# Computed formation energy and mean nearest-neighbour distance for a set of crystals that contain mercury

For 13 crystals that contain mercury, the formation energy and mean nearest-neighbour distance were calculated with r2SCAN. The program used was the unnamed code. The table below shows the results. Only the mean atomic mass does not come from the calculations. It is computed from the formula.

```
crystal         structure  mean atomic mass (u)  formation energy (eV/atom)  mean nearest-neighbour distance (Å)
HgSnPb2Te4           P2/m                 155.5                       -0.31                               3.1523
Y4InAgHg2            R-3m                 122.4                       -0.54                               3.1481
ScZrHg6             P-6m2                 167.5                       -0.20                               3.0234
Hg2Pb2Te3Se          Fmm2                 159.7                       -0.22                               2.8340
NaHgP              P4/nmm                  84.9                       -0.16                               2.8043
ZnHg2Te3       I2_12_12_1                 141.6                       -0.21                               2.7865
RbHg2AsSe           I-4m2                 128.1                       -0.39                               2.7810
Hg4Se3S              P3m1                 133.9                       -0.24                               2.6349
Cd3Hg3Te2SeS3        P31m                 114.1                       -0.46                               2.6214
Cd2HgS3            Cmc2_1                  86.9                       -0.63                               2.5468
Mg2Hg2SeS3            R3m                  78.1                       -0.90                               2.4949
ZnHg4S5               R3m                 102.8                       -0.36                               2.4846
CdCu2HgS4            P3m1                  71.0                       -0.33                               2.3480
```

The mean nearest-neighbour distance is largest for HgSnPb2Te4, at 3.1523 Å, and smallest for CdCu2HgS4, at 2.3480 Å. The table shows a tendency for the mean nearest-neighbour distance to increase with the mean atomic mass. Some crystals do not fit this tendency. ZnHg2Te3 and Y4InAgHg2 do not follow this tendency. ZnHg2Te3 has the higher mean atomic mass (141.6 u against 122.4 u), but its mean nearest-neighbour distance is smaller (2.7865 Å against 3.1481 Å).